The table lists the elastic constant C12, minimum optical phonon frequency, basal-plane product of resistivity and mean free path and elastic constant C33 of 16 crystals of space group P3m1, calculated with r2SCAN in the unnamed plane-wave code.

\begin{tabular}{lrrrr}
\hline
crystal & C12 (GPa) & min. optical phonon at Γ (cm⁻¹) & basal-plane product of resistivity and mean free path (×10⁻¹⁶ Ω m²) & C33 (GPa) \\
\hline
HfNbCN & 172.83 & 161.7 & 42.557 & 605.80 \\
V2WCN2 & 207.39 & 183.9 & 29.179 & 912.93 \\
TaNbC & 160.88 & 143.9 & 25.771 & 490.68 \\
NbVC & 147.26 & 180.6 & 25.604 & 433.09 \\
Ta3WC2 & 169.61 & 73.0 & 16.306 & 534.69 \\
HfMoN & 111.20 & 128.8 & 14.124 & 446.09 \\
Al3CoAg & 80.66 & 147.8 & 13.886 & 252.52 \\
Zr2HfC2N & 121.06 & 114.7 & 13.644 & 483.53 \\
Hf2NbC2N & 138.85 & 102.3 & 13.321 & 498.51 \\
Al3CoCu & 81.79 & 186.9 & 13.079 & 302.17 \\
Zr2TaC2N & 138.59 & 97.4 & 11.389 & 475.91 \\
TiNbB & 72.30 & 223.8 & 10.748 & 230.14 \\
NbMoSi & 109.57 & 124.5 & 8.386 & 261.97 \\
GaCuAg & 98.67 & 66.9 & 7.371 & 178.24 \\
AlNiRh & 121.78 & 102.2 & 7.201 & 403.67 \\
NiCuRu & 169.27 & 111.2 & 5.380 & 380.51 \\
\hline
\end{tabular}

Elastic constant C33 and basal-plane product of resistivity and mean free path are positively correlated in this set: crystals whose elastic constant C33 is higher mostly have a larger basal-plane product of resistivity and mean free path. Compared with NbVC, Hf2NbC2N combines a higher elastic constant C33 (498.51 GPa versus 433.09 GPa) with a smaller basal-plane product of resistivity and mean free path (13.321 ×10⁻¹⁶ Ω m² versus 25.604 ×10⁻¹⁶ Ω m²), contrary to the tendency stated above.

With 42.557 ×10⁻¹⁶ Ω m², HfNbCN has the largest basal-plane product of resistivity and mean free path of all entries, whereas the basal-plane product of resistivity and mean free path of NiCuRu, 5.380 ×10⁻¹⁶ Ω m², is the smallest. The 8 crystals that contain carbon have a mean basal-plane product of resistivity and mean free path of 22.221 ×10⁻¹⁶ Ω m², compared with 10.022 ×10⁻¹⁶ Ω m² for the others.